Using TPSS in VASP, we obtained the band gap, lattice parameter a and density of 6 crystals of space group P-3m1 that contain platinum. The table shows them. The mean atomic mass follows directly from the composition. It is not computed.

```
crystal  band gap (eV)   a (Å)  density (g/cm³)  mean atomic mass (u)
In3Pt2           0.000  4.5762             12.0                146.92
Al3Pt2           0.000  4.2224              9.7                 94.22
Cs2PtC2          1.264  5.7297              5.4                 96.98
Rb2PtC2          1.162  5.4677              4.8                 78.01
Na2PtC2          0.325  4.5439              4.7                 53.02
K2PtC2           0.986  5.2103              4.0                 59.46
```

Band gap and lattice parameter a mostly rise together. A larger band gap usually comes with a larger lattice parameter a. Na2PtC2 and In3Pt2 go against this trend. The band gap of Na2PtC2 is larger (0.325 eV against 0.000 eV). Yet its lattice parameter a is smaller: 4.5439 Å against 4.5762 Å. The largest lattice parameter a in the table belongs to Cs2PtC2 (5.7297 Å). The smallest lattice parameter a belongs to Al3Pt2 (4.2224 Å).